# Films that contain oxygen: calculated mean nearest-neighbour distance, surface energy, band gap and ionisation energy

Here we give the mean nearest-neighbour distance, surface energy, band gap and ionisation energy for 7 films that contain oxygen. These are calculated values, obtained with r2SCAN in the unnamed code.

```
crystal           crystal structure    film  mean nearest-neighbour distance (Å)  surface energy (J/m²)  band gap (eV)  ionisation energy (eV)
SrSnO3(001)                    Pnma  11.4 Å                                2.115                  1.412           1.92                    6.24
RbReO4(001)                  I4_1/a   9.7 Å                                1.927                  0.182           4.78                    7.86
SnO2(101)                    rutile  10.7 Å                                2.024                  1.736           1.29                    7.50
Mg2ZnCdO4(11-20)               P3m1   6.7 Å                                1.937                  1.153           2.04                    5.78
Li3AlGa2O6(010)                  Cm   4.6 Å                                1.763                  0.998           2.88                    6.44
AmRbO2F2(11-20)                R-3m   4.2 Å                                2.147                  0.265           0.87                    4.11
ThZrTiO6(010)                    Cm   7.8 Å                                1.954                  1.041           3.70                    6.39
```

On the whole, the larger the mean nearest-neighbour distance, the smaller the band gap. The rule does not hold for every pair. Although SrSnO3(001) has the larger mean nearest-neighbour distance (2.115 Å, compared with 2.024 Å for SnO2(101)), its band gap of 1.92 eV is larger than the 1.29 eV of SnO2(101).